# Table of Fermi velocity and Drude plasma energy: crystals that contain niobium

The table lists Fermi velocity and Drude plasma energy for 10 crystals that contain niobium, calculated with PBEsol in the unnamed plane-wave code.

| crystal | structure | mean Fermi velocity (×10⁵ m/s) | Drude plasma energy (eV) |
|---|---|---|---|
| NbMo | Cmmm | 7.9 | 8.3 |
| NbWMo2 | P4/mmm | 7.3 | 7.8 |
| NbIr | Pmma | 4.2 | 6.4 |
| NbCu2Pt | P4/mmm | 3.0 | 5.3 |
| ZrNbC2 | P-3m1 | 5.0 | 4.7 |
| TiNbSi | P3m1 | 3.8 | 4.5 |
| TiNbGe | P3m1 | 3.0 | 3.7 |
| NbN | Cm | 2.6 | 2.7 |
| TaNbP2 | P-6m2 | 3.5 | 2.2 |
| Nb2AsP | P-6m2 | 3.1 | 2.1 |

- Crystals with a higher Fermi velocity mostly have a higher Drude plasma energy as well.
- TaNbP2 and NbCu2Pt break the pattern. The Fermi velocity of TaNbP2 is higher (3.5 ×10⁵ m/s against 3.0 ×10⁵ m/s), but its Drude plasma energy is lower (2.2 eV against 5.3 eV).
- The highest Drude plasma energy belongs to NbMo (8.3 eV), the lowest to Nb2AsP (2.1 eV).